The table below lists the maximum atomic spin moment and gap between filled and empty levels of 8 point defects in crystals that contain oxygen, all calculated with mBJ in VASP. We took structures that had already been relaxed with PBEsol.

```
crystal    crystal structure                                                              defect  max. spin moment of an atom (μB)  gap between filled and empty levels (eV)
Sr2NiWO6                I4/m                                          Nb-doped, cell of 40 atoms                              1.74                                      0.00
La2AlFeO6               C2/m                                                             16.7% N                              3.10                                      1.09
La3YO6                    Cm                                                             16.7% N                              0.55                                      1.89
Fe3PO7                   R3m                                                             14.3% F                              4.12                                      0.85
ZrTi3O8                 C222                                          Ta-doped, cell of 36 atoms                              0.21                                      0.00
ZrHfO4                 P-4m2                                          Ta-doped, cell of 24 atoms                              0.78                                      0.54
SiGeO4                  Cmmm                                        Si vacancy, cell of 23 atoms                              0.59                                      0.00
TiO2                    Pnnm  V-doped, −1.2% biaxial strain in the (100) plane, cell of 24 atoms                              0.86                                      1.65
```

We see no clear connection between the gap between filled and empty levels and the maximum atomic spin moment across these crystals. At the top of the range, the maximum atomic spin moment of Fe3PO7 with 14.3% F is largest, at 4.12 μB. At the bottom sits Ta-doped ZrTi3O8, with 0.21 μB.